### Table of band gaps for crystals of three elements

For 11 crystals of three elements, we calculated the band gaps with HSE06@PBE in GPAW 26.7.0, and the results are collected below. The geometries used here come from an earlier relaxation with LDA. The mean atomic mass is not a calculated result. It follows directly from the chemical formula.

\begin{tabular}{lrrr}
\hline
crystal & structure & mean atomic mass (u) & band gap (eV) \\
\hline
Hf2GeN4 & P2\_1/m & 69 & 2.803 \\
CsPbF3 & cubic perovskite & 79 & 3.320 \\
WMoO6 & P4mm & 47 & 1.827 \\
NaMgP & P6\_3mc & 26 & 1.684 \\
MgSn2Br6 & P-31m & 82 & 2.349 \\
ZnSnP2 & Aem2 & 62 & 1.486 \\
GaBiO3 & R3c & 65 & 4.291 \\
CaHfO3 & Pnma & 53 & 6.468 \\
CsLaO2 & P4mm & 76 & 2.852 \\
Mg3ZnS4 & P3m1 & 33 & 4.003 \\
ZrGeO3 & cubic perovskite & 42 & 2.822 \\
\hline
\end{tabular}

The table shows no clear relationship between the band gap and the mean atomic mass.